Results for point defects in crystals that contain rhodium: distance to the site's neighbours and change in volume per atom

Below are the distance to the site's neighbours and change in volume per atom of 8 point defects in crystals that contain rhodium, all calculated with PBE using Quantum ESPRESSO.

```
crystal,crystal structure,defect,mean distance to neighbours (Å),change in volume (%)
FeRh,CsCl type,6.25% Mn,2.635,0.41
AlRh,CsCl type,6.25% Mo,2.628,1.36
ScRh3B,Pm-3m,25% C,2.031,-0.47
Rh2Ir,CdI2 type,"25% Ag, −1.6% biaxial strain in the (0001) plane",2.725,0.83
Al6Ni5Rh,P4/mmm,16.7% Si,2.421,-1.23
RhRu4,P6_3/mmc,25% Pt,2.759,0.58
RhSe2,Pa-3,12.5% Sb,2.599,2.26
HfRh3,Cu3Au type,"Mo-doped, cell of 32 atoms",2.729,-0.93
```

Knowing the change in volume per atom of a crystal in this set says little about its distance to the site's neighbours. The distance to the site's neighbours is largest for RhRu4 with 25% Pt (2.759 Å) and smallest for ScRh3B with 25% C (2.031 Å).